**Crystals of space group R3m: calculated volume per atom, Poisson's ratio and elastic constant C44**

For 7 crystals of space group R3m, the volume per atom, Poisson's ratio and elastic constant C44 were calculated in UPET at the PET-OMat-S level and are listed below.

```
crystal     volume per atom (Å³)  Poisson's ratio  C44 (GPa)
Co3NiRu                    11.62           0.2762         92
Hg7Te5Se2                  35.18           0.3166         12
NiAgAsBr                   20.16           0.3921         11
MgZn2Cd2S5                 23.10           0.3282         20
Al5NiPt                    14.95           0.3621         34
LiInTe2                    34.03           0.4215          1
MnCdSe2                    27.75           0.3715         11
```

By and large, elastic constant C44 decreases as Poisson's ratio increases across these crystals. One exception: Al5NiPt has the higher Poisson's ratio (0.3621 against 0.3166 for Hg7Te5Se2), yet its elastic constant C44 (34 GPa) is higher than that of Hg7Te5Se2 (12 GPa). Of all entries, LiInTe2 has the highest Poisson's ratio at 0.4215, while Co3NiRu has the lowest at 0.2762.